### On the density of states near the Fermi level, distance to the site's neighbours and change in volume per atom of point defects in crystals that contain tungsten

The table lists the density of states near the Fermi level, distance to the site's neighbours and change in volume per atom of 8 point defects in crystals that contain tungsten, calculated with PBEsol in GPAW 26.7.0.

| crystal | crystal structure | defect | DOS within 0.4 eV of the Fermi level (states/eV per atom) | mean distance to neighbours (Å) | change in volume (%) |
|---|---|---|---|---|---|
| WB2 | P6_3/mmc | 3.12% C | 0.3 | 1.6809 | −0.31 |
| V3WC4 | Pm-3m | 6.25% B | 0.5 | 2.1647 | 0.50 |
| VWC2 | Pmm2 | 6.25% B | 0.7 | 2.1916 | 0.61 |
| Ti2W2SiC3 | P-3m1 | 25% Nb | 0.4 | 2.1620 | 1.14 |
| WSiC2 | P6_3mc | Sb-doped, cell of 32 atoms | 0.4 | 2.1080 | 2.34 |
| Ta2WMo | C2/m | 20% Bi | 0.7 | 2.8773 | 2.48 |
| WSi2 | I4/mmm | 25% Ga, −0.5% biaxial strain in the (001) plane | 0.3 | 2.6447 | 2.87 |
| WMoC2 | Pmm2 | 25% P | 0.2 | 2.3096 | 10.15 |

WMoC2 with 25% P had the largest change in volume per atom, 10.15 %, and WB2 with 3.12% C the smallest, −0.31 %. On the whole, the change in volume per atom rose with the distance to the site's neighbours, though not in every case. V3WC4 with 6.25% B and Sb-doped WSiC2 went against this. V3WC4 with 6.25% B had the larger distance to the site's neighbours, 2.1647 Å against 2.1080 Å, but its change in volume per atom, 0.50 %, was smaller than the 2.34 % of Sb-doped WSiC2.